Calculated distance to the site's neighbours, maximum atomic spin moment, change in volume per atom and gap between filled and empty levels of point defects in crystals that contain zinc

For 6 point defects in crystals that contain zinc, the following table gives the distance to the site's neighbours, maximum atomic spin moment, change in volume per atom and gap between filled and empty levels as calculated with r2SCAN+rVV10 in the unnamed code.

| crystal | crystal structure | defect | mean distance to neighbours (Å) | max. spin moment of an atom (μB) | change in volume (%) | gap between filled and empty levels (eV) |
|---|---|---|---|---|---|---|
| ZnAlGaO4 | Imma | Sb-doped, cell of 28 atoms | 2.186 | 0.10 | 5.2 | 0.200 |
| Zn3Al2Se6 | R3 | Bi-doped, cell of 44 atoms | 2.645 | 0.22 | 1.5 | 0.000 |
| Zn2AlCuS4 | I-42m | Ge-doped, cell of 40 atoms | 2.411 | 0.17 | 1.0 | 0.179 |
| ZnTe | wurtzite | 25% Fe | 2.631 | 3.46 | 0.2 | 0.000 |
| ZnS | zinc blende | 25% Co | 2.289 | 2.42 | −1.3 | 1.222 |
| InGaZnO4 | R3m | V-doped, cell of 28 atoms | 2.066 | 1.68 | −1.9 | 0.462 |

Of the crystals in the table, 3 contain aluminium. Their mean gap between filled and empty levels is 0.126 eV, that of the others 0.561 eV. Where the gap between filled and empty levels is larger, the distance to the site's neighbours is mostly smaller. An exception is ZnS with 25% Co: its gap between filled and empty levels of 1.222 eV is larger than that of Sb-doped ZnAlGaO4 (0.200 eV), while its distance to the site's neighbours of 2.289 Å is larger than that of Sb-doped ZnAlGaO4 (2.186 Å).